**Table of substitution energy and distance to the site's neighbours for point defects in crystals that contain oxygen**

For 11 point defects in crystals that contain oxygen, the substitution energy and distance to the site's neighbours were calculated with HSE06 using the unnamed code, and the results are given in the following table.

\begin{tabular}{lrrrr}
\hline
crystal & crystal structure & defect & substitution energy (eV) & mean distance to neighbours (Å) \\
\hline
SrTiO3 & I4/mcm & Ru-doped, cell of 40 atoms & 8.01 & 2.73 \\
Cu2O & Pn-3m & Rh-doped, cell of 24 atoms & 1.13 & 2.05 \\
Ca3GeO & Pm-3m & S-doped, cell of 40 atoms & 3.47 & 2.55 \\
La2O3 & P-3m1 & V-doped, cell of 45 atoms & 2.73 & 2.55 \\
ZrO2 & P2\_1/c & Zn-doped, cell of 24 atoms & 11.18 & 2.22 \\
IrO2 & P4\_2/mnm & Sr-doped, cell of 24 atoms & -0.54 & 2.26 \\
SrCaRu2O6 & Amm2 & P-doped, cell of 30 atoms & 4.51 & 2.01 \\
TiO2 & I4\_1/amd & Pt-doped, cell of 30 atoms & 9.23 & 1.98 \\
CuSn3O4 & – & P-doped, sheet, cell of 32 atoms & 5.23 & 2.57 \\
BaWO4 & I4\_1/a & Ca-doped, cell of 24 atoms & 0.70 & 2.63 \\
Zr3O & P6\_322 & Se-doped, cell of 24 atoms & 4.01 & 2.56 \\
\hline
\end{tabular}

The highest substitution energy in the table was that of Zn-doped ZrO2 (11.18 eV), and the lowest was that of Sr-doped IrO2 (−0.54 eV). No clear relation between the distance to the site's neighbours and the substitution energy was apparent in this table. For P-doped SrCaRu2O6 and Pt-doped TiO2, the distance to the site's neighbours was close (2.01 Å and 1.98 Å), whereas the substitution energy was not: 4.51 eV for P-doped SrCaRu2O6 and 9.23 eV for Pt-doped TiO2. The defects considered here were neutral. Their energies were calculated for atoms exchanged with the pure elements.